All values in the table below are results of calculations with HSE06@PBE in GPAW. They give the ionisation energy, minimum direct gap and electron affinity of 10 films with (10-10) faces that contain nitrogen. The structures used here are those obtained earlier by relaxation with PBEsol.

```
crystal         crystal structure                     film  ionisation energy (eV)  minimum direct gap (eV)  electron affinity (eV)
BN(10-10)                wurtzite                    8.8 Å                   7.209                      6.2                    1.99
AlN(10-10)               wurtzite                   10.8 Å                   6.574                      4.0                    2.64
AlGa5N6(10-10)               P31m                   14.3 Å                   6.806                      3.4                    3.40
GaN(10-10)               wurtzite                   11.0 Å                   6.536                      2.8                    3.71
Ga5InN6(10-10)               P31m                   14.6 Å                   6.786                      2.6                    4.15
Li3N(10-10)                P6/mmm                    9.4 Å                   3.661                      2.1                    1.80
Al2InN3(10-10)                  –   8 Å, In at the surface                   5.602                      1.6                    4.03
ZrCdN2(10-10)                R-3m                    3.8 Å                   5.078                      1.3                    4.06
Ga2InN3(10-10)                  –   8 Å, In at the surface                   5.554                      1.3                    4.27
InN(10-10)                      –  12 Å, In at the surface                   5.827                      0.7                    5.13
```

A larger electron affinity goes, as a rule, with a smaller minimum direct gap. The tendency does not hold for AlGa5N6(10-10) and Li3N(10-10). With an electron affinity of 3.40 eV, AlGa5N6(10-10) exceeds Li3N(10-10) (1.80 eV), but the minimum direct gap of AlGa5N6(10-10), 3.4 eV, is larger than that of Li3N(10-10), 2.1 eV. Likewise, Ga5InN6(10-10) has a larger electron affinity than Al2InN3(10-10), at 4.15 eV compared with 4.03 eV, but the minimum direct gap of Ga5InN6(10-10) (2.6 eV) is larger than that of Al2InN3(10-10) (1.6 eV). The 4 crystals that contain indium have a mean minimum direct gap of 1.6 eV. For the remaining crystals the mean is 3.3 eV. The minimum direct gap ranges from 0.7 eV for InN(10-10) to 6.2 eV for BN(10-10).